## On the mean nearest-neighbour distance and density of states near the Fermi level of crystals of space group Fmmm

What follows is a table of 13 crystals of space group Fmmm together with their mean nearest-neighbour distance and density of states near the Fermi level. The values are not measured but calculated, using PBEsol as implemented in VASP 6.6.1.

```
crystal     mean nearest-neighbour distance (Å)  DOS within 0.2 eV of the Fermi level (states/eV per atom)
Pb2TeS                                    3.049                                                      0.310
MnHg2Pb2                                  2.738                                                      0.598
WMo4                                      2.712                                                      0.594
WMo6                                      2.712                                                      0.566
Cs2PtSn2S4                                2.680                                                      0.634
AlCuSn                                    2.675                                                      0.378
Al3Mo2                                    2.664                                                      0.427
MnHg2Sn2                                  2.613                                                      0.381
Zn                                        2.576                                                      0.239
CoMo2                                     2.529                                                      0.577
MnHg2Ge2                                  2.477                                                      0.391
Co3Rh2                                    2.429                                                      1.635
CoPdB                                     2.219                                                      0.854
```

No clear connection between the mean nearest-neighbour distance and the density of states near the Fermi level can be made out in this table.